Maximum shift of a host atom and density of states near the Fermi level of point defects in crystals that contain titanium

The following table gives calculated maximum shift of a host atom and density of states near the Fermi level for 19 point defects in crystals that contain titanium. The calculations used PBE and were carried out with the unnamed code.

| crystal | crystal structure | defect | max. shift of a host atom (Å) | DOS within 0.4 eV of the Fermi level (states/eV per atom) |
|---|---|---|---|---|
| TiNbGe4 | Amm2 | Nb vacancy, cell of 29 atoms | 0.16 | 0.40 |
| Zr3TiN4 | P4/mmm | Zr vacancy (site 2 of 2), +0.75% biaxial strain in the (001) plane, cell of 31 atoms | 0.20 | 0.31 |
| TiSi2 | Fddd | Si vacancy, +2.4% biaxial strain in the (001) plane, cell of 35 atoms | 0.11 | 0.46 |
| Ba2TiTaO6 | P4/mmm | Ti interstitial, cell of 31 atoms | 0.46 | 0.30 |
| Hf2TiNb3N6 | P3m1 | N vacancy (site 5 of 6), cell of 47 atoms | 0.09 | 0.35 |
| TiVCo2Si2 | Pmn2_1 | Ti-on-V antisite, cell of 24 atoms | 0.05 | 0.79 |
| Hf2Ti4C3N3 | C2 | C vacancy (site 2 of 3), cell of 35 atoms | 0.14 | 0.31 |
| ZrHf5TiN7 | R3m | N vacancy (site 5 of 7), cell of 41 atoms | 0.04 | 0.34 |
| Ti3WCN | Imm2 | H interstitial, cell of 31 atoms | 0.02 | 0.52 |
| Ti2N | P4_2/mnm | O interstitial, cell of 25 atoms | 0.21 | 0.53 |
| TiMo2Si6 | C222 | B interstitial, cell of 37 atoms | 0.35 | 0.33 |
| Hf3TiC2N2 | P4mm | N vacancy (next to 2 Hf and 4 Ti), cell of 31 atoms | 0.16 | 0.25 |
| TiCuW | P3m1 | Ti-on-W antisite, cell of 27 atoms | 0.07 | 1.15 |
| TiB | Pnma | O interstitial, cell of 33 atoms | 0.40 | 0.49 |
| TiCoNiSi6 | P3m1 | Si vacancy (next to 3 Co, 1 Ni and 6 Si), cell of 35 atoms | 0.07 | 0.36 |
| TiMo7N8 | P3m1 | Ti-on-Mo antisite (site 1 of 3), cell of 32 atoms | 0.05 | 0.47 |
| Ti5Se4 | I4/m | Ti interstitial, cell of 28 atoms | 0.17 | 0.76 |
| Ti3MoN2 | Imm2 | Ti interstitial, −3% biaxial strain in the (001) plane, cell of 31 atoms | 1.18 | 0.56 |
| TiCoSi | P-62m | Co-on-Si antisite (next to 6 Co and 3 Ti), cell of 27 atoms | 0.24 | 0.80 |

The density of states near the Fermi level ranges from 0.25 states/eV per atom for the N vacancy in Hf3TiC2N2 to 1.15 states/eV per atom for the Ti-on-W antisite in TiCuW. Within the present data, the density of states near the Fermi level gives little indication of the maximum shift of a host atom.